Calculations with PBE+D3, run in CP2K 2026.2, supply the effective electron mass and effective hole mass of the 8 crystals of three elements in the table. The structures we use had previously been relaxed with a different method, PBEsol. We derive the mean atomic mass from the formula rather than from the calculations.

```json
[
  {"crystal": "Ca4As2O", "structure": "I4/mmm", "electron mass (mₑ)": 0.256, "hole mass (mₑ)": 0.334, "mean atomic mass (u)": 46.59},
  {"crystal": "BaClF", "structure": "P4/nmm", "electron mass (mₑ)": 0.545, "hole mass (mₑ)": 1.495, "mean atomic mass (u)": 63.93},
  {"crystal": "AlGaSe3", "structure": "Cm", "electron mass (mₑ)": 0.179, "hole mass (mₑ)": 0.742, "mean atomic mass (u)": 66.72},
  {"crystal": "MgCdO2", "structure": "P-4m2", "electron mass (mₑ)": 0.205, "hole mass (mₑ)": 0.593, "mean atomic mass (u)": 42.18},
  {"crystal": "SrClF", "structure": "P4/nmm", "electron mass (mₑ)": 0.539, "hole mass (mₑ)": 1.489, "mean atomic mass (u)": 47.36},
  {"crystal": "MgZn5O6", "structure": "P31m", "electron mass (mₑ)": 0.192, "hole mass (mₑ)": 0.590, "mean atomic mass (u)": 37.27},
  {"crystal": "Cd5SeS4", "structure": "R3m", "electron mass (mₑ)": 0.106, "hole mass (mₑ)": 0.322, "mean atomic mass (u)": 76.93},
  {"crystal": "SiGeO4", "structure": "Pmn2_1", "electron mass (mₑ)": 0.363, "hole mass (mₑ)": 1.330, "mean atomic mass (u)": 27.45}
]
```

At the top of the range in effective hole mass stands BaClF with 1.495 mₑ. At the bottom stands Cd5SeS4 with 0.322 mₑ. As a rule, the crystals with the larger effective hole mass also show the larger effective electron mass. AlGaSe3 and Ca4As2O run against this trend: AlGaSe3 has the larger effective hole mass (0.742 mₑ against 0.334 mₑ), yet its effective electron mass is smaller, 0.179 mₑ against 0.256 mₑ.